## Computed density of states near the Fermi level and distance to the site's neighbours for point defects in crystals that contain platinum

I calculated the density of states near the Fermi level and distance to the site's neighbours of 8 point defects in crystals that contain platinum with r2SCAN in VASP and list the results in the table below.

```
crystal     crystal structure                      defect  DOS within 0.4 eV of the Fermi level (states/eV per atom)  mean distance to neighbours (Å)
LaPt5                  P6/mmm                    16.7% Ba                                                        0.6                             3.41
CaPtSi3                  I4mm  Sc-doped, cell of 25 atoms                                                        0.3                             3.22
PaPt3                P6_3/mmc  Hf-doped, cell of 24 atoms                                                        0.5                             2.89
TiPdPt2Si4                 Pm                      25% Sb                                                        0.5                             2.79
TaPt3                    Pmmn                    4.17% Zn                                                        0.4                             2.79
PtTe2               CdI2 type  Cl-doped, cell of 27 atoms                                                        0.4                             2.78
Cu4Ag3Pt                 Pmm2                    6.25% Pd                                                        0.3                             2.72
Fe3Ni5Pt4                Pmmm                      25% Zn                                                        0.6                             2.60
```

LaPt5 with 16.7% Ba shows the largest distance to the site's neighbours in the table, 3.41 Å, while Fe3Ni5Pt4 with 25% Zn shows the smallest, 2.60 Å. No consistent trend links the density of states near the Fermi level to the distance to the site's neighbours among these crystals.